**Change in volume per atom, distance to the site's neighbours and substitution energy of point defects in crystals that contain selenium**

For 11 point defects in crystals that contain selenium, the change in volume per atom, distance to the site's neighbours and substitution energy were calculated with MACE-MPA-0 in MACE 0.3.16, and the table gathers the results.

| crystal | crystal structure | defect | change in volume (%) | mean distance to neighbours (Å) | substitution energy (eV) |
|---|---|---|---|---|---|
| ZnCdSeS | P3m1 | I-doped, −1% biaxial strain in the (0001) plane, cell of 36 atoms | 1.330 | 2.91 | 0.89 |
| Bi3SbSe3 | P2_1/m | Mg-doped, cell of 28 atoms | 3.311 | 2.88 | -1.32 |
| Cu2ZnSnSe4 | I-42m | Sb-doped, cell of 32 atoms | 0.928 | 2.73 | 0.94 |
| Zn2Cd3Se2S3 | Cm | Bi-doped, cell of 30 atoms | 2.933 | 2.70 | 2.33 |
| NbCu3Se4 | P-42m | Ta-doped, −3% biaxial strain in the (001) plane, cell of 32 atoms | -0.032 | 2.66 | 0.02 |
| MgZn6Te2Se5 | R3m | Fe-doped, cell of 42 atoms | -0.432 | 2.58 | 1.48 |
| Cu2GeSe3 | Imm2 | Cl-doped, cell of 30 atoms | 0.860 | 2.52 | -0.16 |
| Ga2AgAsSe2 | I-4m2 | Zn-doped, cell of 30 atoms | -0.111 | 2.48 | 0.27 |
| Cu3AsSe4 | I-42m | Zn-doped, cell of 32 atoms | 1.414 | 2.48 | -0.73 |
| ZrSe2 | P2_1/c | N-doped, cell of 24 atoms | -1.010 | 2.32 | 0.64 |
| Be4Te3Se | P-43m | As-doped, cell of 32 atoms | -1.213 | 2.23 | 0.64 |

Mg-doped Bi3SbSe3 has the lowest substitution energy in the set, -1.32 eV, while that of Bi-doped Zn2Cd3Se2S3 is the highest, at 2.33 eV. As far as this table goes, substitution energy and change in volume per atom appear unrelated. Each defect is neutral, and any atom added or removed is taken from or given to the pure element.